Calculated values of electron affinity and band gap for films with (11-20) faces

The following table collects the calculated electron affinity and band gap of 12 films with (11-20) faces. The calculations were carried out in SIESTA at the PBE level.

```
crystal               crystal structure                    film  electron affinity (eV)  band gap (eV)
SiSnC2(11-20)                       R3m                  10.0 Å                   4.477           0.34
BeGeAs2(11-20)                      R3m                   7.7 Å                   4.612           0.36
AlIn2SbAs2(11-20)                  P3m1                   6.6 Å                   4.351           0.55
Ga5In10As11P4(11-20)                  –  11 Å, P at the surface                   4.088           0.78
Ga2SbAs(11-20)                     P3m1                  10.6 Å                   3.895           0.80
Ga3In2As5(11-20)                    R3m                   8.4 Å                   3.781           1.09
Al2GaIn2Sb5(11-20)                  R3m                   4.5 Å                   3.551           1.27
Al3GaSb4(11-20)                     R3m                   4.4 Å                   3.446           1.45
GaCuSeS(11-20)                     P3m1                   3.9 Å                   3.443           1.82
Cd5Se2S3(11-20)                     R3m                   4.3 Å                   3.553           2.27
MgSiO3(11-20)                       R-3                   7.2 Å                   3.170           3.32
Na2BrCl(11-20)                     R-3m                  10.4 Å                   1.747           3.93
```

The electron affinity ranges from 1.747 eV for Na2BrCl(11-20) to 4.612 eV for BeGeAs2(11-20). Crystals with a larger electron affinity tend to have a smaller band gap. A counterexample is provided by Cd5Se2S3(11-20) and Al3GaSb4(11-20). The electron affinity is 3.553 eV for Cd5Se2S3(11-20) and 3.446 eV for Al3GaSb4(11-20), so that of Cd5Se2S3(11-20) is larger. The band gap is 2.27 eV for Cd5Se2S3(11-20) and 1.45 eV for Al3GaSb4(11-20), so that of Cd5Se2S3(11-20) is larger.